The density and elastic constant C12 of 6 crystals of two elements were calculated with PBE+D3(BJ) by means of Quantum ESPRESSO. The values are reported in the table below.

```
crystal            density (g/cm³)  C12 (GPa)
ZnO (wurtzite)               5.602      117.9
SnSe2 (CdI2 type)            6.007       28.5
SnO2 (CdI2 type)             6.094       85.1
HgS (P3_221)                 8.146        8.6
HgSe (P3_221)                8.959       13.3
HgTe (P3_221)                9.010       14.3
```

The values of the density extend from 5.602 g/cm³, obtained for ZnO, up to 9.010 g/cm³, obtained for HgTe. In general, a higher elastic constant C12 is accompanied by a lower density, although the relation is not strict. An exception is provided by HgTe and HgS. The elastic constant C12 is higher for HgTe, at 14.3 GPa compared with 8.6 GPa, yet the density of HgTe is higher, at 9.010 g/cm³ compared with 8.146 g/cm³.